# Calculated Debye temperature, lattice parameter a and elastic constant C44 of crystals of space group P3m1

The table below lists the Debye temperature, lattice parameter a and elastic constant C44 of 9 crystals of space group P3m1, calculated with PBEsol+D3 in SIESTA 5.4.2. The mean atomic mass is not a calculated result but follows directly from the chemical formula.

| crystal | elastic Debye temperature (K) | mean atomic mass (u) | a (Å) | C44 (GPa) |
|---|---|---|---|---|
| Cd4TeS3 | 176.11 | 84.18 | 4.1738 | 10 |
| ZnCdTe2 | 178.41 | 108.25 | 4.4287 | 14 |
| AlInBiP | 225.24 | 95.44 | 4.3031 | 18 |
| Mg4TeS3 | 266.24 | 40.12 | 4.1409 | 12 |
| AlInSbP | 279.09 | 73.63 | 4.2387 | 21 |
| Zn4TeS3 | 281.92 | 60.66 | 3.8714 | 20 |
| Al2SbAs | 319.97 | 62.66 | 4.1738 | 26 |
| MgGeN2 | 565.26 | 31.24 | 3.2149 | 46 |
| GaAlN2 | 727.04 | 31.18 | 3.1396 | 96 |

Among these crystals, GaAlN2 shows the highest elastic constant C44 (96 GPa), while Cd4TeS3 shows the lowest (10 GPa). Crystals with a higher elastic constant C44 generally have a higher Debye temperature as well. Against this tendency, the Debye temperature of ZnCdTe2 is lower than that of Mg4TeS3, 178.41 K as opposed to 266.24 K, even though ZnCdTe2 has the higher elastic constant C44 of the two (14 GPa as opposed to 12 GPa).